Summary of defect formation energy and maximum atomic spin moment for point defects in crystals that contain chlorine

The table lists the defect formation energy and maximum atomic spin moment of 11 point defects in crystals that contain chlorine, calculated with PBE in VASP 6.6.1.

| crystal | crystal structure | defect | defect formation energy (eV) | max. spin moment of an atom (μB) |
|---|---|---|---|---|
| Na3ICl2 | P-3m1 | Cl vacancy, cell of 23 atoms | 4.383 | 0.01 |
| KNaCl2 | P4/mmm | Cl vacancy (next to 4 K and 2 Na), cell of 31 atoms | 4.301 | 0.01 |
| CsKTeCl6 | F-43m | Cs vacancy, cell of 35 atoms | 4.718 | 0.03 |
| Ca3PCl3 | Pm-3m | Cl vacancy, cell of 27 atoms | 4.444 | 0.03 |
| CsMgCl3 | P6_3/mmc | Cl vacancy, cell of 29 atoms | 4.266 | 0.05 |
| YClO | P4/nmm | Cl vacancy, cell of 23 atoms | 3.917 | 0.07 |
| LaCl3 | P6_3/m | La vacancy, cell of 23 atoms | 12.644 | 0.26 |
| CsRbCl2O6 | R3m | Cl vacancy (site 1 of 2), cell of 29 atoms | 1.258 | 0.33 |
| Cs2MoCl6 | Fm-3m | Cs interstitial, cell of 37 atoms | −1.693 | 1.96 |
| Rb4FeSbCl12 | P4/mmm | Sb interstitial, cell of 37 atoms | −1.728 | 3.78 |
| K3Mn2Cl7 | I4/mmm | Cl vacancy (site 3 of 3), cell of 23 atoms | 3.088 | 4.28 |

For the La vacancy in LaCl3, a defect formation energy of 12.644 eV is obtained, the highest in the table. The lowest, −1.728 eV, is obtained for the Sb interstitial in Rb4FeSbCl12. On the whole, the defect formation energy is lower where the maximum atomic spin moment is larger, although the tendency is not strict.

The tendency does not hold for the La vacancy in LaCl3 compared with the Cl vacancy in KNaCl2. With maximum atomic spin moment values of 0.26 μB and 0.01 μB, their defect formation energies are 12.644 eV and 4.301 eV, so the defect formation energy of the La vacancy in LaCl3 is higher. A further exception is found for the Cs vacancy in CsKTeCl6 and the Cl vacancy in Na3ICl2: the Cs vacancy in CsKTeCl6 has the larger maximum atomic spin moment (0.03 μB against 0.01 μB), yet its defect formation energy is higher (4.718 eV against 4.383 eV).

The defects are neutral, and their energies are given for atoms exchanged with the pure elements.